**Computed lattice parameter a, transverse speed of sound and shear modulus of crystals with the rock-salt structure**

For 6 crystals with the rock-salt structure, the table gives the lattice parameter a, transverse speed of sound and shear modulus that the unnamed code yields at the HSE06 level.

```
crystal  a (Å)  transverse speed of sound (km/s)  shear modulus (GPa)
GaN       4.21                              4.71                  165
TaC       4.45                              4.12                  247
TaB       4.58                              3.61                  173
ZrC       4.69                              5.24                  183
TaGe      5.22                              2.52                   75
PbS       5.97                              2.10                   33
```

The lattice parameter a reaches its maximum for PbS (5.97 Å) and its minimum for GaN (4.21 Å). A higher transverse speed of sound tends to go with a smaller lattice parameter a in this set. An exception is ZrC, whose transverse speed of sound of 5.24 km/s is higher than that of TaC (4.12 km/s), while its lattice parameter a, 4.69 Å, is larger than that of TaC, 4.45 Å.